The table gives the maximum atomic spin moment, change in volume per atom and distance to the site's neighbours of 10 point defects in crystals that contain oxygen, all of which I computed at the r2SCAN level using the unnamed plane-wave code.

```
crystal    crystal structure                      defect  max. spin moment of an atom (μB)  change in volume (%)  mean distance to neighbours (Å)
ZnSiO3                  Imm2                     16.7% N                              0.54                   2.2                           1.8149
BaNiO2                  Cmcm                    12.5% Al                              0.53                   0.3                           1.8472
ZrHfSi2O8                 Cm                     12.5% V                              0.71                   1.4                           1.9434
MgAl2O4                 Cmcm  Ni-doped, cell of 70 atoms                              0.87                   0.2                           1.9610
BeO                 wurtzite                     4.17% P                              0.30                   4.7                           1.9866
MgO                rock salt                    12.5% Nb                              1.69                   5.3                           2.2245
Pb3O4                   Pbam  Bi-doped, cell of 28 atoms                              0.17                   1.0                           2.2619
LiLa2FeO6                R-3                     8.33% S                              2.48                   8.0                           2.2692
Li2GeO3               Cmc2_1  Cl-doped, cell of 36 atoms                              0.15                   5.5                           2.3148
Ba2AlOsO6              Fm-3m  La-doped, cell of 30 atoms                              1.26                  -1.1                           2.7209
```

Within this table, the change in volume per atom and the distance to the site's neighbours appear to be unrelated. The change in volume per atom ranges from -1.1 % for La-doped Ba2AlOsO6 to 8.0 % for LiLa2FeO6 with 8.33% S.